### Calculated density of states near the Fermi level, degree of spin polarisation near the Fermi level and net spin moment per atom of crystals of two elements

The table lists the density of states near the Fermi level, degree of spin polarisation near the Fermi level and net spin moment per atom of 9 crystals of two elements, calculated with LDA in FLEUR. Before these calculations, each structure was relaxed with PBE. The mean atomic mass is not a calculated result. It follows from the formula.

| crystal | DOS within 0.2 eV of the Fermi level (states/eV per atom) | degree of spin polarisation (%) | mean atomic mass (u) | net moment per atom (μB) |
|---|---|---|---|---|
| BeCo (CsCl type) | 1.06 | 29.0 | 34 | 0.11 |
| FeSi (P6_3/mmc) | 1.26 | 50.2 | 42 | 0.61 |
| Fe5Ni (Cmmm) | 1.26 | 26.1 | 56 | 2.12 |
| Fe2Ni (antifluorite) | 1.25 | 70.8 | 57 | 2.10 |
| FeCo7 (P4/mmm) | 1.18 | 63.5 | 59 | 1.69 |
| GaNi3 (Cu3Au type) | 1.07 | 33.9 | 61 | 0.17 |
| Co2Rh (CdI2 type) | 1.45 | 23.7 | 74 | 1.26 |
| MnRh (CsCl type) | 0.84 | 73.8 | 79 | 2.02 |
| NiPt (WC type) | 1.86 | 73.0 | 127 | 0.52 |

Sorting by the degree of spin polarisation near the Fermi level gives no recognizable order in the net spin moment per atom. For MnRh and NiPt the degree of spin polarisation near the Fermi level agrees closely (73.8 %, 73.0 %), while the net spin moment per atom differs clearly (2.02 μB, 0.52 μB). Fe5Ni has the largest net spin moment per atom in the table (2.12 μB), and BeCo has the smallest net spin moment per atom (0.11 μB). Of the listed crystals, 4 contain iron. Their mean net spin moment per atom is 1.63 μB, against 0.82 μB for the remainder.